## Volume per atom and density for crystals of space group R3m

The data cover 18 crystals of space group R3m. Their volume per atom and density were computed in VASP at the PBE level. No calculation was needed for the mean atomic mass. The formula determines it.

```
crystal,mean atomic mass (u),volume per atom (Å³),density (g/cm³)
Al2Ga3P5,41.80,20.857,3.3
Si7Ge3C4,33.04,14.177,3.9
Si5Sn3,62.07,25.959,4.0
Al3GaSb3As,73.86,28.462,4.3
Si2Ge2Sn,64.03,24.489,4.3
Ga5SbP4,59.43,22.554,4.4
Al4In4Sb4AsP3,76.38,28.624,4.4
Ti3C2,33.52,12.191,4.6
GaAlN2,31.18,11.203,4.6
ScAl2In2N5,39.86,13.554,4.9
Ga6BSb4As3,81.50,25.655,5.3
Co2NiRu2Si10,43.97,13.816,5.3
Mg3Hg4Se5S2,95.30,28.000,5.7
Zn4SnO5,46.02,13.502,5.7
CdHg6Te5Se2,150.85,35.044,7.1
HgGeBiAs,139.28,31.710,7.3
SnPbBiSb,164.16,34.724,7.9
GaAuSeS,94.43,19.286,8.1
```

The largest value of the volume per atom is 35.044 Å³, for CdHg6Te5Se2. The smallest is 11.203 Å³, for GaAlN2. In most cases, the crystal with the larger volume per atom also has the higher mean atomic mass. Some pairs break this pattern. Si5Sn3 and GaAuSeS form an exception. The volume per atom of Si5Sn3 is 25.959 Å³, against 19.286 Å³ for GaAuSeS. The mean atomic mass of Si5Sn3 is 62.07 u, which is lower than the 94.43 u of GaAuSeS. Among the crystals, 3 contain mercury. Their mean volume per atom is 31.585 Å³, against 20.604 Å³ for the rest.